Point defects in crystals that contain titanium: calculated outward shift of the neighbours, density of states near the Fermi level and defect formation energy

The table below contains 8 point defects in crystals that contain titanium, together with their outward shift of the neighbours, density of states near the Fermi level and defect formation energy as calculated in VASP 6.6.1 with r2SCAN.

```
crystal	crystal structure	defect	mean outward shift of neighbours (Å)	DOS within 0.4 eV of the Fermi level (states/eV per atom)	defect formation energy (eV)
TiNbO4	Pmma	Ti-on-Nb antisite, cell of 24 atoms	-0.019	0.568	-2.2
HfTiTa2Si8	Pm	Ta vacancy (site 1 of 2), cell of 23 atoms	-0.094	0.235	1.2
Zr2Ti3N5	C2/m	Zr vacancy, cell of 29 atoms	0.050	0.305	2.5
HfTiVN3	P3m1	Ti vacancy, cell of 23 atoms	0.065	0.402	2.6
ZrTiN	Pmn2_1	Ti vacancy, cell of 23 atoms	0.081	0.573	3.8
Ti2CS	P6_3/mmc	Ti vacancy, cell of 31 atoms	0.096	0.324	4.6
Zr3TiC4	Pm-3m	Zr vacancy, cell of 31 atoms	0.085	0.247	9.5
Ti3NbO8	Cmmm	Ti vacancy (site 1 of 2), cell of 23 atoms	0.172	0.461	10.6
```

Of all crystals listed, the Ti vacancy in Ti3NbO8 has the largest outward shift of the neighbours (0.172 Å), while the Ta vacancy in HfTiTa2Si8 has the smallest (-0.094 Å). In most cases, the crystals with a higher defect formation energy are also those with a larger outward shift of the neighbours. The tendency does not hold for every pair. For the Ta vacancy in HfTiTa2Si8, the defect formation energy is higher than for the Ti-on-Nb antisite in TiNbO4 (1.2 eV and -2.2 eV), but the outward shift of the neighbours is smaller (-0.094 Å and -0.019 Å).